Table contents: substitution energy and change in volume per atom of 10 point defects in crystals that contain magnesium, from LDA calculations performed with VASP.

```
crystal     crystal structure                                                             defect  substitution energy (eV)  change in volume (%)
MgZnCd2O4                P3m1                                         Al-doped, cell of 32 atoms                      -4.9                  -2.4
MgZn2CdO4                Pmm2  In-doped, −3% biaxial strain in the (100) plane, cell of 32 atoms                      -0.6                   0.4
BaMg14Ga                 Amm2                                         Cd-doped, cell of 32 atoms                      -0.2                  -0.6
MgZnCd4Se6                 Pm                                         Te-doped, cell of 24 atoms                       0.5                   1.7
Mg5Te3Se2                R-3m                                         Hg-doped, cell of 30 atoms                       2.3                   1.0
Mg6SeS5                  P3m1                                         Sb-doped, cell of 48 atoms                       3.4                   1.0
Mg3SeS2                  P3m1                                         As-doped, cell of 24 atoms                       3.6                   1.7
MgGa2O4                spinel                                         In-doped, cell of 28 atoms                       4.5                   3.7
MgZnO2                  P-4m2                                         Sb-doped, cell of 32 atoms                       5.8                   3.9
MgSiO3                   C2/m                                         Cl-doped, cell of 30 atoms                       6.3                   6.4
```

The change in volume per atom ranges from -2.4 % for Al-doped MgZnCd2O4 to 6.4 % for Cl-doped MgSiO3. A higher substitution energy is mostly accompanied by a larger change in volume per atom. Sb-doped Mg6SeS5 deviates from this trend: its substitution energy (3.4 eV) exceeds that of Te-doped MgZnCd4Se6 (0.5 eV), yet its change in volume per atom (1.0 %) is smaller than that of Te-doped MgZnCd4Se6 (1.7 %).

The defects considered carry no charge, and the elemental phases serve as the source and sink of exchanged atoms.